This table covers 9 crystals that contain indium. Their density, volume per atom, effective electron mass and band gap were calculated in VASP 6.6.1 at the rSCAN level. Not all of these crystals are necessarily possible to make, since some exist only on paper, and calculations of this kind cannot decide this.

| crystal | structure | density (g/cm³) | volume per atom (Å³) | electron mass (mₑ) | band gap (eV) |
|---|---|---|---|---|---|
| AlGa2InS6 | R3 | 4.17 | 18.871 | 0.1 | 1.391 |
| ScInN2 | P-4m2 | 5.20 | 15.005 | 0.3 | 1.637 |
| YGaIn2N4 | Pm | 6.15 | 14.997 | 0.1 | 1.037 |
| ScAl2InN4 | P3m1 | 4.43 | 12.642 | 0.3 | 2.149 |
| ScAlIn2N4 | Pm | 5.36 | 13.848 | 0.2 | 1.614 |
| Al2GaInP4 | R3m | 3.48 | 21.627 | 0.4 | 1.529 |
| GaInBi2O6 | P-6m2 | 8.10 | 14.314 | 0.4 | 1.608 |
| YIn2N3 | P-3m1 | 7.53 | 13.252 | 0.2 | 1.374 |
| Rb2NaInF6 | Fm-3m | 4.38 | 16.040 | 0.6 | 6.438 |

Of all entries, GaInBi2O6 has the highest density, at 8.10 g/cm³, and Al2GaInP4 the lowest, at 3.48 g/cm³. As the density rises, the volume per atom mostly drops, though not in every case. YGaIn2N4 runs against this trend: its density is higher than that of ScAl2InN4 (6.15 g/cm³ against 4.43 g/cm³), yet its volume per atom, at 14.997 Å³, is larger than the 12.642 Å³ of ScAl2InN4. YGaIn2N4 is the denser of the two even though it has the larger volume per atom. The reason is that its atoms are heavier on average, 56 u against 34 u for ScAl2InN4.